How magnesium-doped crystals compare in maximum gap near the Fermi level and substitution energy

What follows are the calculated maximum gap near the Fermi level and substitution energy of 14 magnesium-doped crystals. The method was PBEsol, and the program was VASP 6.6.1.

\begin{tabular}{lrrrr}
\hline
crystal & crystal structure & defect & max. gap near the Fermi level (eV) & substitution energy (eV) \\
\hline
Zn2GaCuSe4 & I-42m & Mg-doped, cell of 32 atoms & 0.51 & -0.55 \\
Sc5GaN6 & C2/m & Mg-doped, cell of 24 atoms & 0.57 & 3.40 \\
BiSbSe3 & – & Mg-doped, sheet, cell of 20 atoms & 0.63 & -1.04 \\
Cs2InAgCl6 & Fm-3m & Mg-doped, cell of 40 atoms & 0.63 & -2.71 \\
Sc5InN6 & P2/m & Mg-doped, cell of 24 atoms & 0.82 & 3.30 \\
GaIn2P3 & I-4m2 & Mg-doped, −1\% biaxial strain in the (001) plane, cell of 30 atoms & 0.96 & 0.48 \\
AlGaInP3 & P3m1 & Mg-doped, +1\% biaxial strain in the (0001) plane, cell of 24 atoms & 0.99 & 0.19 \\
Al2AsP & R3m & Mg-doped, cell of 28 atoms & 1.32 & 0.94 \\
Ga5AsP4 & Cm & Mg-doped, cell of 30 atoms & 1.36 & 0.66 \\
Zn4SeS3 & P-43m & Mg-doped, cell of 32 atoms & 1.84 & -1.09 \\
ScInN2 & R-3m & Mg-doped, +1.6\% biaxial strain in the (0001) plane, cell of 28 atoms & 1.91 & -1.01 \\
NaAlI4 & Pnma & Mg-doped, cell of 24 atoms & 2.33 & 2.16 \\
GaAl3N4 & Pm-3m & Mg-doped, cell of 32 atoms & 3.25 & -0.44 \\
NaScO2 & I4\_1/amd & Mg-doped, cell of 32 atoms & 3.60 & 4.70 \\
\hline
\end{tabular}

Mg-doped NaScO2 has the highest substitution energy in the table. The lowest belongs to Mg-doped Cs2InAgCl6. In this table, the maximum gap near the Fermi level and the substitution energy show no clear relation. The defects carry no charge. Their energies refer to atoms exchanged with the pure elements.